This table summarises the longitudinal speed of sound, Young's modulus, density and volume per atom of 11 elemental crystals. Each value comes from an LDA calculation run in GPAW 26.7.0.

| crystal | longitudinal speed of sound (km/s) | Young's modulus (GPa) | density (g/cm³) | volume per atom (Å³) |
|---|---|---|---|---|
| Cr (bcc) | 7.8 | 350.7 | 8.0 | 10.858 |
| Si (I4/mmm) | 8.2 | 116.7 | 2.2 | 20.857 |
| Sc (fcc) | 5.3 | 70.7 | 3.3 | 22.327 |
| V (bcc) | 6.1 | 89.6 | 6.7 | 12.601 |
| Ag (fcc) | 4.1 | 104.3 | 11.2 | 16.016 |
| Ir (fcc) | 5.7 | 627.5 | 23.2 | 13.771 |
| Si (R-3) | 8.2 | 159.8 | 2.7 | 17.534 |
| Si (Ia-3) | 8.2 | 155.3 | 2.6 | 17.756 |
| Fe (hcp) | 8.2 | 539.2 | 9.6 | 9.614 |
| Se (P3_121) | 3.6 | 63.6 | 5.7 | 22.826 |
| Nb (Fd-3m) | 5.4 | 134.0 | 8.7 | 17.753 |

There is a broad tendency for a higher Young's modulus to go with a smaller volume per atom. For Si (Ia-3) and V the pattern is reversed: Si (Ia-3) has the higher Young's modulus (155.3 GPa vs 89.6 GPa) but the larger volume per atom (17.756 Å³ vs 12.601 Å³). The Young's modulus ranges from 63.6 GPa for Se to 627.5 GPa for Ir.